Minimum direct gap, electron affinity and ionisation energy: values for films with (11-20) faces

Calculations with revPBE+D3(BJ) in SIESTA 5.4.2 supplied the minimum direct gap, electron affinity and ionisation energy shown below for 7 films with (11-20) faces. The calculations start from structures relaxed beforehand with PBEsol.

| crystal | crystal structure | film | minimum direct gap (eV) | electron affinity (eV) | ionisation energy (eV) |
|---|---|---|---|---|---|
| GaAlSb2(11-20) | R3m | 4.3 Å | 1.5 | 3.40 | 4.72 |
| MgGeN2(11-20) | P3m1 | 4.8 Å | 1.0 | 3.89 | 4.85 |
| AlB2N3(11-20) | P3m1 | 8.2 Å | 2.4 | 2.87 | 5.12 |
| Al3In2As2P3(11-20) | R3m | 6.1 Å | 0.6 | 4.67 | 5.24 |
| LaGaO3(11-20) | R-3c | 11.1 Å | 2.9 | 3.06 | 5.97 |
| MgZn3CdS5(11-20) | R3m | 3.9 Å | 3.2 | 2.89 | 6.07 |
| Li2Ag2BrCl3(11-20) | R3m | 3.8 Å | 3.5 | 2.94 | 6.39 |

On the whole, the ionisation energy is higher where the minimum direct gap is larger. The tendency does not hold for GaAlSb2(11-20) and Al3In2As2P3(11-20). With a minimum direct gap of 1.5 eV, GaAlSb2(11-20) exceeds Al3In2As2P3(11-20) (0.6 eV), while its ionisation energy of 4.72 eV is lower than the 5.24 eV of Al3In2As2P3(11-20). In this table the largest minimum direct gap belongs to Li2Ag2BrCl3(11-20) (3.5 eV) and the smallest to Al3In2As2P3(11-20) (0.6 eV).